# Band gap and effective hole mass: results for crystals of space group Cmmm

The table below lists band gap and effective hole mass for 9 crystals of space group Cmmm, calculated with LAK in VASP.

```
crystal    band gap (eV)  hole mass (mₑ)
YTaO4               3.23             2.3
ScTaO4              3.14             2.1
YNbO4               2.70             2.3
HfGeO4              2.50             1.7
ScSbO4              2.48             1.7
ScAsO4              1.61             1.8
TiSiO4              1.61             1.7
Sc2AlInN4           1.58             0.4
Bi4TeSO4            0.70             0.5
```

TiSiO4 (band gap 1.61 eV, effective hole mass 1.7 mₑ) and Sc2AlInN4 (band gap 1.58 eV, effective hole mass 0.4 mₑ) match closely in band gap but not in effective hole mass. In most pairs of crystals, the one with the larger band gap also has the larger effective hole mass. An exception: HfGeO4 has a band gap of 2.50 eV against 1.61 eV for ScAsO4, so the larger value, but an effective hole mass of 1.7 mₑ against 1.8 mₑ, which is smaller.